We consider 9 crystals with the rock-salt structure. Their density, formation energy and lattice parameter a, given in the table, are results of PET-OMat-S calculations carried out in UPET. It should be kept in mind that the mean atomic mass follows from the formula alone and is not a computed result.

```
crystal  density (g/cm³)  formation energy (eV/atom)  mean atomic mass (u)  a (Å)
NaSb                 3.9                      0.2385                    72   6.28
HoSb                 8.1                     −1.1048                   143   6.18
MgTe                 4.7                     −0.8172                    76   5.97
LaS                  5.6                     −2.1709                    85   5.88
HgSe                 9.5                     −0.0431                   140   5.81
GdN                  9.2                     −1.6492                    86   4.99
CuS                  5.5                     −0.0804                    48   4.87
BAs                  5.8                      0.9049                    43   4.61
LiC                  1.6                      1.8784                     9   4.25
```

A general tendency may be observed here: the higher the mean atomic mass, the higher, as a rule, the density. The tendency does not hold in every case. Compare MgTe and BAs: the former has the higher mean atomic mass (76 u against 43 u), but its density is lower (4.7 g/cm³ against 5.8 g/cm³). Although the atoms of MgTe are heavier than those of BAs, MgTe has the lower density. This follows from the volume per atom, which is 26.627 Å³ for MgTe and only 12.208 Å³ for BAs. The larger volume more than offsets the greater mass. Among these crystals, HgSe has the highest density and LiC the lowest.